Here are calculated values for 10 films with (11-20) faces, covering mean nearest-neighbour distance and band gap, obtained with r2SCAN using the unnamed code.

| crystal | crystal structure | film | mean nearest-neighbour distance (Å) | band gap (eV) |
|---|---|---|---|---|
| ZnGeO3(11-20) | R-3 | 5.0 Å | 1.85 | 2.7 |
| ScNbC2(11-20) | R-3m | 9.6 Å | 2.12 | 0.0 |
| VGe2(11-20) | P6_222 | 8.7 Å | 2.53 | 0.0 |
| NbN(11-20) | WC type | 5.9 Å | 2.11 | 0.0 |
| MgZnO2(11-20) | P3m1 | 9.9 Å | 1.93 | 2.6 |
| NaNbO3(11-20) | R3c | 5.5 Å | 1.97 | 3.8 |
| KCaCO3F(11-20) | P-6m2 | 5.2 Å | 1.77 | 4.7 |
| Al6Cu3Ir(11-20) | P3m1 | 4.1 Å | 2.46 | 0.0 |
| CoNiPtSi3(11-20) | R3m | 3.7 Å | 2.23 | 0.0 |
| WMoSi2C4(11-20) | P3m1 | 6.2 Å | 1.87 | 0.0 |

The mean nearest-neighbour distance spans from 1.77 Å for KCaCO3F(11-20) up to 2.53 Å for VGe2(11-20). There is a general tendency for the band gap to be smaller where the mean nearest-neighbour distance is larger, with some exceptions. One pair that goes against the trend is NaNbO3(11-20) and WMoSi2C4(11-20). The mean nearest-neighbour distance is 1.97 Å for NaNbO3(11-20) and 1.87 Å for WMoSi2C4(11-20), while the band gap is 3.8 eV and 0.0 eV, so the band gap of NaNbO3(11-20) is larger despite its larger mean nearest-neighbour distance. ZnGeO3(11-20) and WMoSi2C4(11-20) are close in mean nearest-neighbour distance (1.85 Å compared with 1.87 Å) while their band gap values, 2.7 eV and 0.0 eV, are well apart.